## Worked example: Grüneisen parameter, volume per atom and Young's modulus for crystals of two elements

The table lists 9 crystals of two elements together with their Grüneisen parameter, volume per atom and Young's modulus. All values were calculated with PBEsol in VASP.

```
crystal	Grüneisen parameter at 300 K	volume per atom (Å³)	Young's modulus (GPa)
Ir3Ru (Cu3Au type)	2.445	13.88	620.6
VRh3 (Cu3Au type)	2.377	13.24	443.7
Cu2Pt (cubic Laves)	2.763	12.45	186.7
TiAl3 (Cu3Au type)	1.622	15.40	183.4
Al2Cu (I4/mcm)	1.823	14.48	115.0
Si3Sn (P-3m1)	0.377	23.27	104.9
PtBi (NiAs type)	2.099	22.63	91.2
Mg3Sb2 (C2/m)	1.511	25.82	50.3
ZrV2 (cubic Laves)	2.161	15.92	40.5
```

- Of all the crystals, Cu2Pt has the largest Grüneisen parameter, with 2.763. At the other end stands Si3Sn, with 0.377.
- Next we compare the Grüneisen parameter with the volume per atom. Crystals with a larger Grüneisen parameter mostly have a smaller volume per atom.
- PtBi and TiAl3 run against this tendency. Although PtBi has the larger Grüneisen parameter (2.099, compared with 1.622 for TiAl3), its volume per atom of 22.63 Å³ is larger than the 15.40 Å³ of TiAl3.